# Crystals of space group P-4m2 that contain selenium: minimum optical phonon frequency, maximum zone-centre phonon frequency without LO shift and lattice parameter a

The values in the table are not measured but calculated: minimum optical phonon frequency, maximum zone-centre phonon frequency without LO shift and lattice parameter a for 6 crystals of space group P-4m2 that contain selenium, obtained with MACE-MPA-0+D3(BJ) in MACE 0.3.16.

```
crystal,min. optical phonon at Γ (cm⁻¹),"max. phonon at Γ, no LO shift (cm⁻¹)",a (Å)
Hg2TeSe,15.2,138.74,4.53
Hf3TiSe8,-39.4,230.98,4.51
Cd2TeSe,29.4,163.04,4.48
InAgSe2,22.9,197.67,4.20
Zn2TeSe,48.6,195.03,4.18
LiInSe2,52.4,389.93,4.14
```

Here the minimum optical phonon frequency and the lattice parameter a tend to move in opposite directions. Not every pair follows this. Although Hg2TeSe has a higher minimum optical phonon frequency than Hf3TiSe8 (15.2 cm⁻¹ against -39.4 cm⁻¹), its lattice parameter a is larger (4.53 Å against 4.51 Å).

When one element is replaced by the one below it in the periodic table, the lattice parameter a goes up each time (Zn2TeSe 4.18 Å, Cd2TeSe 4.48 Å, Hg2TeSe 4.53 Å). The largest lattice parameter a in the table is that of Hg2TeSe, at 4.53 Å. At the other end stands LiInSe2, with 4.14 Å.

In the table of phonon frequencies, a negative entry stands for an imaginary frequency. An imaginary frequency tells us that the structure is not stable in this form.